## Computed bulk modulus, Poisson's ratio and mean nearest-neighbour distance for elemental crystals

Calculated values of bulk modulus, Poisson's ratio and mean nearest-neighbour distance for 11 elemental crystals are collected in the table. The calculations used PET-OMat-S in UPET 0.3.1.

| crystal | structure | bulk modulus (GPa) | Poisson's ratio | mean nearest-neighbour distance (Å) |
|---|---|---|---|---|
| Hf | P6/mmm | 96.2 | 0.27 | 2.9527 |
| Re | hcp | 331.0 | 0.31 | 2.7550 |
| Al | hcp | 75.9 | 0.42 | 2.8227 |
| C | R-3 | 351.9 | 0.04 | 1.4978 |
| C | diamond | 424.3 | 0.08 | 1.5475 |
| Sn | diamond | 33.9 | 0.28 | 2.8814 |
| V | bcc | 165.9 | 0.47 | 2.5939 |
| Fe | bcc | 122.5 | 0.23 | 2.4547 |
| Mg | C2/m | 29.9 | 0.25 | 3.1696 |
| Co | hcp | 150.6 | 0.24 | 2.4684 |
| Mg | P6_3/mmc | 29.4 | 0.26 | 3.1766 |

The mean nearest-neighbour distance is largest for Mg (P6_3/mmc) (3.1766 Å) and smallest for C (R-3) (1.4978 Å). The mean nearest-neighbour distance and the bulk modulus tend to move in opposite directions: a crystal whose mean nearest-neighbour distance is larger usually has a lower bulk modulus. Re runs against this: its mean nearest-neighbour distance is larger than that of Fe (2.7550 Å against 2.4547 Å), yet its bulk modulus, 331.0 GPa, is higher than the 122.5 GPa of Fe.